Calculated mean nearest-neighbour distance, net spin moment per atom and surface energy for films with (010) faces

This table holds calculated mean nearest-neighbour distance, net spin moment per atom and surface energy for 7 films with (010) faces. The method was PBE, and the unnamed program.

| crystal | crystal structure | film | mean nearest-neighbour distance (Å) | net moment per atom (μB) | surface energy (J/m²) |
|---|---|---|---|---|---|
| MnZnPd4(010) | P2_1/m | 8.3 Å | 2.590 | 0.80 | 1.394 |
| CrAs(010) | Pnma | 7.2 Å | 2.461 | 1.34 | 1.209 |
| Co9Cu(010) | Amm2 | 12.5 Å | 2.439 | 1.52 | 2.545 |
| Fe2CoNi(010) | Cm | 7.5 Å | 2.403 | 1.96 | 2.334 |
| LiLa2RuO6(010) | P2_1/c | 8.7 Å | 2.019 | 0.30 | 1.028 |
| TiVO4(010) | Cmmm | 9.9 Å | 1.891 | 0.17 | 0.352 |
| Li2VO3(010) | Cc | 12.7 Å | 1.865 | 0.17 | 0.815 |

The largest mean nearest-neighbour distance in the table is that of MnZnPd4(010), at 2.590 Å, and the smallest is that of Li2VO3(010), at 1.865 Å. The data show that a larger mean nearest-neighbour distance is usually found alongside a higher surface energy. Co9Cu(010) and MnZnPd4(010) do not follow the tendency. The surface energy is 2.545 J/m² for Co9Cu(010) and 1.394 J/m² for MnZnPd4(010), so higher for Co9Cu(010), while the mean nearest-neighbour distance of Co9Cu(010) (2.439 Å) is smaller than that of MnZnPd4(010) (2.590 Å).